### Crystals that contain hafnium: band gaps

Below are 11 crystals that contain hafnium. The band gaps shown for them are rev-vdW-DF2 results from VASP. The structures were relaxed beforehand. That was done with PBE. Keep in mind that the mean atomic mass is not computed. It is fixed by the formula.

| crystal | structure | band gap (eV) | mean atomic mass (u) |
|---|---|---|---|
| Zr3HfO8 | Amm2 | 4.11 | 48.35 |
| SrCaHf2O6 | Pmm2 | 3.70 | 58.07 |
| Sr3Hf2O7 | I4/mmm | 3.64 | 60.99 |
| Hf3TiO8 | Pmm2 | 2.59 | 59.28 |
| Hf5GeN8 | I-4 | 1.76 | 76.94 |
| Zr3HfS8 | I-42m | 0.95 | 59.05 |
| HfW2SnO10 | Cm | 0.62 | 58.92 |
| HfPtGe2 | Pmn2_1 | 0.00 | 129.71 |
| Zr2Hf2NbN5 | R3m | 0.00 | 70.24 |
| HfMoCN | R3m | 0.00 | 75.11 |
| Zr2HfN3 | C2/m | 0.00 | 67.16 |

The band gap and the mean atomic mass tend to go opposite ways. A larger band gap usually comes with a lower mean atomic mass. There can be exceptions. Compare Sr3Hf2O7 with HfW2SnO10. The band gap is 3.64 eV for Sr3Hf2O7 and 0.62 eV for HfW2SnO10. The mean atomic mass is 60.99 u for Sr3Hf2O7 and 58.92 u for HfW2SnO10. So here the trend breaks, since the mean atomic mass of Sr3Hf2O7 is higher. Take the 5 crystals that contain oxygen as one group. Their band gap averages 2.93 eV. Everything else averages 0.45 eV.